I calculated the volume per atom, maximum zone-centre phonon frequency without LO shift, electronic permittivity and band gap of 6 crystals that contain boron with PBEsol, using the unnamed plane-wave code, and put the results in the table below.

\begin{tabular}{lrrrrr}
\hline
crystal & structure & volume per atom (Å³) & max. phonon at Γ, no LO shift (cm⁻¹) & electronic relative permittivity & band gap (eV) \\
\hline
LiAgB2Te4 & I-4 & 23.1 & 536.9 & 9.8 & 1.357 \\
AgBSe2 & I-42d & 18.6 & 578.8 & 9.4 & 1.634 \\
BC2N & P222\_1 & 5.8 & 1240.5 & 5.7 & 2.001 \\
Ca3LiMgB3N6 & R-3m & 11.8 & 1761.6 & 4.6 & 2.052 \\
CuBC4N4 & P-43m & 15.5 & 2265.9 & 3.3 & 3.321 \\
CsBe2BO3F2 & R32 & 13.5 & 1286.0 & 2.3 & 6.050 \\
\hline
\end{tabular}

Ranked by electronic permittivity, the crystals come out in precisely the reverse of their ranking by band gap. Of all the entries, CsBe2BO3F2 comes out with the largest band gap (6.050 eV), while the smallest band gap belongs to LiAgB2Te4 (1.357 eV).